Below are the formation energy and effective hole mass of 9 crystals of space group R-3m. The values are results of PBE calculations carried out with VASP.

| crystal | formation energy (eV/atom) | hole mass (mₑ) |
|---|---|---|
| YAl4N5 | -1.141 | 0.45 |
| LaAgTe2 | -0.937 | 0.48 |
| Cu7AgO4 | -0.376 | 0.50 |
| Y4GaN5 | -1.332 | 0.51 |
| Ti3Si3N8 | -1.003 | 0.70 |
| MgAl2N2 | -0.943 | 0.73 |
| SrCaBr4 | -2.137 | 0.84 |
| Mg3ZnO4 | -2.371 | 1.12 |
| Li2NbCr3O8 | -2.220 | 2.24 |

The highest formation energy in the table is that of Cu7AgO4, -0.376 eV/atom, and the lowest is that of Mg3ZnO4, -2.371 eV/atom. There is a tendency for the formation energy to be lower in crystals whose effective hole mass is larger. The trend is broken by Cu7AgO4 and YAl4N5. With 0.50 mₑ, Cu7AgO4 has a larger effective hole mass than YAl4N5 with 0.45 mₑ, but the formation energy of Cu7AgO4 (-0.376 eV/atom) is higher than that of YAl4N5 (-1.141 eV/atom).